Crystals that contain lutetium: minimum optical phonon frequency, density and Young's modulus

Here are 12 crystals that contain lutetium, with their minimum optical phonon frequency, density and Young's modulus as calculated with PET-MAD-S 1.6 using UPET.

```
crystal             min. optical phonon at Γ (cm⁻¹)  density (g/cm³)  Young's modulus (GPa)
Lu6ZnSnC2 (P4/mmm)                               62             10.1                  168.7
Lu3InN4 (C2/m)                                  103             11.1                  299.8
RbLuF4 (R-3m)                                    65              5.7                   71.5
LuAuPF (R3m)                                     78             10.7                  127.4
Lu6ZnPbC2 (P4/mmm)                               61             10.7                  160.4
LuSc2F9 (Cmmm)                                   13              3.5                   99.0
Lu2InN3 (I4/mmm)                                112             10.8                  311.7
LuZrAu4 (C2/m)                                   68             15.2                  114.4
LuAgSb4O12 (P-1)                                 53              6.5                  128.6
Li2LuBiS4 (C2/m)                                 61              5.4                   73.2
LaLuV2O8 (I-4m2)                                 52              5.4                  105.7
Lu4As3P (Pm-3m)                                  84              8.9                  166.7
```

By and large, the higher the density, the higher the minimum optical phonon frequency. The tendency has exceptions, among them Lu6ZnPbC2 and RbLuF4. Although the density of Lu6ZnPbC2 is higher, at 10.7 g/cm³ against 5.7 g/cm³, its minimum optical phonon frequency is lower: 61 cm⁻¹ against 65 cm⁻¹. Likewise, the density of LuZrAu4 is higher than that of Lu2InN3, 15.2 g/cm³ compared with 10.8 g/cm³, and still its minimum optical phonon frequency is lower: 68 cm⁻¹ for LuZrAu4, 112 cm⁻¹ for Lu2InN3. Take Lu6ZnPbC2 and Lu2InN3. Their densities almost coincide at 10.7 g/cm³ and 10.8 g/cm³, but their minimum optical phonon frequencies, 61 cm⁻¹ and 112 cm⁻¹, are clearly apart.